## Computed maximum atomic spin moment and gap between filled and empty levels of selected gallium vacancies

For 8 gallium vacancies, the maximum atomic spin moment and gap between filled and empty levels were calculated with LDA, using GPAW 26.7.0, and are summarised in the table. The geometries were taken from an earlier relaxation with PBEsol.

| crystal | crystal structure | defect | max. spin moment of an atom (μB) | gap between filled and empty levels (eV) |
|---|---|---|---|---|
| GaAl3N4 | C222 | Ga vacancy, −2.4% biaxial strain in the (110) plane, cell of 31 atoms | 0.2 | 0.25 |
| AlGa4Sb5 | R3m | Ga vacancy (site 3 of 4), cell of 29 atoms | 0.1 | 0.00 |
| GaN | zinc blende | Ga vacancy, cell of 31 atoms | 0.2 | 0.19 |
| GaAlN2 | Cm | Ga vacancy (site 2 of 3), cell of 35 atoms | 0.2 | 0.14 |
| Ga5InN6 | R3 | Ga vacancy (site 2 of 3), cell of 23 atoms | 0.3 | 0.15 |
| BaCaGa4O8 | Imm2 | Ga vacancy, cell of 27 atoms | 0.4 | 0.17 |
| AlGaO3 | R3c | Ga vacancy, cell of 39 atoms | 0.3 | 0.00 |
| AlGa5N6 | P31m | Ga vacancy (site 1 of 2), cell of 35 atoms | 0.2 | 0.00 |

Averaged over the 5 crystals that contain aluminium, the gap between filled and empty levels is 0.08 eV. For the remaining crystals the average is 0.17 eV. Within this set, the maximum atomic spin moment cannot be inferred from the gap between filled and empty levels, as no clear relation between them is seen.